**Table: band gaps for crystals that contain oxygen**

The table below lists the band gaps of 10 crystals that contain oxygen, which I calculated with r2SCAN in VASP 6.6.1. I should add that the structures themselves were relaxed earlier with PBEsol, not with the method used for these values. The mean atomic mass in the table is not a result of the calculations. It follows directly from the formula.

| crystal | structure | mean atomic mass (u) | band gap (eV) |
|---|---|---|---|
| TiV2RuO8 | C222 | 31.6 | 0.00 |
| MgCuO2 | P-6m2 | 30.0 | 0.00 |
| Cr2MoO9 | Cmmm | 28.7 | 0.00 |
| Sc2CdSnO6 | P-6m2 | 41.7 | 0.00 |
| W2SeS6O3 | Cmmm | 57.3 | 0.00 |
| SiSn2CO8 | Cmmm | 33.8 | 0.58 |
| DyNbO4 | I4_1/amd | 53.2 | 0.75 |
| Li2MgMn3O8 | R-3m | 23.6 | 1.94 |
| Y4S3O3 | Pm | 50.0 | 2.65 |
| Sr2ZrTiO6 | Amm2 | 41.0 | 3.18 |

The mean atomic mass hardly separates Sc2CdSnO6 from Sr2ZrTiO6, at 41.7 u and 41.0 u, while the band gap does, at 0.00 eV and 3.18 eV. Knowing the mean atomic mass of a crystal in this table tells us little about its band gap.

Whether all of these crystals can actually be made is not something these calculations reveal, and some are known only on paper.